# Point defects in crystals that contain bismuth: calculated outward shift of the neighbours and maximum shift of a host atom

We calculated the outward shift of the neighbours and maximum shift of a host atom of 9 point defects in crystals that contain bismuth with PBE+D3(BJ) in VASP. The results are collected in the table.

```
crystal      crystal structure                                                defect  mean outward shift of neighbours (Å)  max. shift of a host atom (Å)
BiSbTe3                    R3m  Te vacancy (next to 3 Bi and 3 Sb), cell of 34 atoms                                -0.145                          0.231
Bi2Sb2Te5Se                R3m     Se-on-Bi antisite (site 2 of 2), cell of 30 atoms                                -0.127                          0.278
BiSb3Te5Se                 R3m     Bi-on-Sb antisite (site 3 of 3), cell of 30 atoms                                 0.051                          0.074
MnBi2Te2Se2               R-3m                   Mn-on-Te antisite, cell of 28 atoms                                -0.354                          0.358
BiSb3Te6                    Cm     Bi-on-Sb antisite (site 2 of 3), cell of 30 atoms                                 0.047                          0.077
BiSbTe2S                    Cm   Sb vacancy (next to 1 S and 5 Te), cell of 29 atoms                                -0.022                          0.514
Bi2Te2Se                  R-3m                   Se-on-Bi antisite, cell of 35 atoms                                 0.034                          0.080
ScBi2SbTe6                 R3m     Bi-on-Te antisite (site 1 of 6), cell of 30 atoms                                -0.079                          0.088
Bi4SeS                   P-3m1   Bi vacancy (next to 3 Bi and 3 S), cell of 35 atoms                                -0.204                          0.396
```

Of the crystals listed, the Sb vacancy in BiSbTe2S has the largest maximum shift of a host atom (0.514 Å) and the Bi-on-Sb antisite in BiSb3Te5Se the smallest (0.074 Å). The maximum shift of a host atom and the outward shift of the neighbours tend to run in opposite directions: a larger maximum shift of a host atom usually comes with a smaller outward shift of the neighbours. The tendency fails for the Sb vacancy in BiSbTe2S and the Te vacancy in BiSbTe3. Although the Sb vacancy in BiSbTe2S has the larger maximum shift of a host atom, 0.514 Å against 0.231 Å, its outward shift of the neighbours of -0.022 Å is larger than the -0.145 Å of the Te vacancy in BiSbTe3.